Using rVV10 as implemented in VASP 6.6.1, the minimum direct gaps of 8 crystals that contain oxygen were calculated. The results are shown below. Structural relaxation had been done earlier, with PBE. The mean atomic mass is included for comparison. It follows from the formula and was not calculated.

```json
[
  {"crystal": "ZrTi3O8 (Cm)", "minimum direct gap (eV)": 2.918, "mean atomic mass (u)": 30},
  {"crystal": "AlGa3O6 (Cm)", "minimum direct gap (eV)": 2.353, "mean atomic mass (u)": 33},
  {"crystal": "AgAsO3 (C2/c)", "minimum direct gap (eV)": 0.843, "mean atomic mass (u)": 46},
  {"crystal": "SnPbO3 (Amm2)", "minimum direct gap (eV)": 1.885, "mean atomic mass (u)": 75},
  {"crystal": "SnO2 (P4_2/nmc)", "minimum direct gap (eV)": 0.822, "mean atomic mass (u)": 50},
  {"crystal": "Sr3HfTi2O9 (P4/mmm)", "minimum direct gap (eV)": 2.076, "mean atomic mass (u)": 45},
  {"crystal": "GeO2 (C222_1)", "minimum direct gap (eV)": 2.942, "mean atomic mass (u)": 35},
  {"crystal": "GePbB2O6 (R-3)", "minimum direct gap (eV)": 4.033, "mean atomic mass (u)": 40}
]
```

GePbB2O6 shows the largest minimum direct gap in the table (4.033 eV), while the smallest belongs to SnO2 (0.822 eV). Crystals with a higher mean atomic mass mostly have a smaller minimum direct gap. For GePbB2O6 (mean atomic mass 40 u, minimum direct gap 4.033 eV) and ZrTi3O8 (mean atomic mass 30 u, minimum direct gap 2.918 eV), the tendency fails: the higher mean atomic mass belongs to GePbB2O6, yet its minimum direct gap is larger.